**Comparing substitution energy, maximum atomic spin moment and change in volume per atom in zinc-doped crystals**

Each row is one of 14 zinc-doped crystals, with its substitution energy, maximum atomic spin moment and change in volume per atom as calculated with PBEsol in the unnamed code.

\begin{tabular}{lrrrrr}
\hline
crystal & crystal structure & defect & substitution energy (eV) & max. spin moment of an atom (μB) & change in volume (\%) \\
\hline
GaBO3 & R-3c & Zn-doped, cell of 40 atoms & 6.2 & 0.176 & 2.834 \\
SiO2 & P4\_12\_12 & Zn-doped, cell of 24 atoms & 9.3 & 0.293 & 2.139 \\
MnCrAs & P4/nmm & Zn-doped, cell of 24 atoms & 0.6 & 2.801 & 2.124 \\
K2NaAlF6 & Fm-3m & Zn-doped, cell of 40 atoms & 8.0 & 0.270 & 1.702 \\
LiCl & rock salt & Zn-doped, cell of 54 atoms & 3.9 & 0.371 & 1.659 \\
LaAlO3 & Imma & Zn-doped, cell of 40 atoms & 6.4 & 0.117 & 1.612 \\
VAl2Fe4W & P4/mmm & Zn-doped, cell of 32 atoms & 1.4 & 0.781 & 1.246 \\
Fe4CoNi2Pt & P4/mmm & Zn-doped, cell of 32 atoms & -0.1 & 2.599 & 0.682 \\
Ni & fcc & Zn-doped, cell of 27 atoms & -0.4 & 0.689 & 0.663 \\
AlGa2InO6 & Cm & Zn-doped, cell of 40 atoms & 2.9 & 0.191 & 0.636 \\
FeIr4 & I4/m & Zn-doped, cell of 30 atoms & 0.1 & 2.443 & 0.520 \\
FeCoNi & P3m1 & Zn-doped, cell of 27 atoms & -0.3 & 2.427 & 0.441 \\
Al3CoNi2 & P-3m1 & Zn-doped, cell of 36 atoms & 0.8 & 0.151 & -0.084 \\
Al2CoAg & P4/mmm & Zn-doped, cell of 32 atoms & 0.5 & 0.512 & -0.155 \\
\hline
\end{tabular}

As a rough rule in this table, a higher substitution energy goes along with a smaller maximum atomic spin moment, with some exceptions. One exception is Zn-doped MnCrAs against Zn-doped Ni: Zn-doped MnCrAs has the higher substitution energy (0.6 eV against -0.4 eV), yet its maximum atomic spin moment is larger, 2.801 μB against 0.689 μB. Here's one grouping: 4 crystals that contain iron, with a mean maximum atomic spin moment of 2.062 μB, and the others, with a mean of 0.557 μB. Of all the crystals here, Zn-doped MnCrAs gives the largest maximum atomic spin moment, 2.801 μB, and Zn-doped LaAlO3 the smallest maximum atomic spin moment, 0.117 μB.